# Results for crystals that contain zinc: minimum direct gap and mean nearest-neighbour distance

Calculations with PBE+D3 in Quantum ESPRESSO provided the minimum direct gap and mean nearest-neighbour distance of the 11 crystals that contain zinc collected in the following table. The mean atomic mass follows from the formula of each compound and is included for reference, not as a calculated result.

| crystal | minimum direct gap (eV) | mean atomic mass (u) | mean nearest-neighbour distance (Å) |
|---|---|---|---|
| NaZnCO3F (P-6m2) | 1.9 | 23.91 | 1.6417 |
| RbZnCO3F (P-6m2) | 0.9 | 32.84 | 1.7356 |
| ZnO (P4_2/mnm) | 0.8 | 40.69 | 1.9581 |
| ZnO (rock salt) | 2.2 | 40.69 | 2.1526 |
| ZnO (wurtzite) | 0.8 | 40.69 | 1.9920 |
| MgZnCdS3 (P3m1) | 1.8 | 49.71 | 2.4064 |
| ZnIn2O4 (spinel) | 1.3 | 51.29 | 2.0823 |
| Zn2SeS (P3m1) | 1.5 | 60.45 | 2.3589 |
| ZnCd2S3 (P3m1) | 1.2 | 64.40 | 2.4331 |
| MgZnCdTe3 (P3m1) | 1.1 | 97.48 | 2.7270 |
| Zn3CdTe4 (P-43m) | 1.0 | 102.37 | 2.6752 |

- The largest mean nearest-neighbour distance in the table belongs to MgZnCdTe3, with 2.7270 Å. The smallest mean nearest-neighbour distance is that of NaZnCO3F, with 1.6417 Å.
- The mean atomic mass and the mean nearest-neighbour distance vary largely in the same direction: a higher mean atomic mass usually coincides with a larger mean nearest-neighbour distance.
- ZnIn2O4 and ZnO (rock salt) do not follow the tendency. The mean atomic mass is 51.29 u for ZnIn2O4 and 40.69 u for ZnO (rock salt), so higher for ZnIn2O4, while the mean nearest-neighbour distance of ZnIn2O4 (2.0823 Å) is smaller than that of ZnO (rock salt) (2.1526 Å).

Computations of this nature leave open whether every one of these crystals can be produced, and a number of them remain theoretical.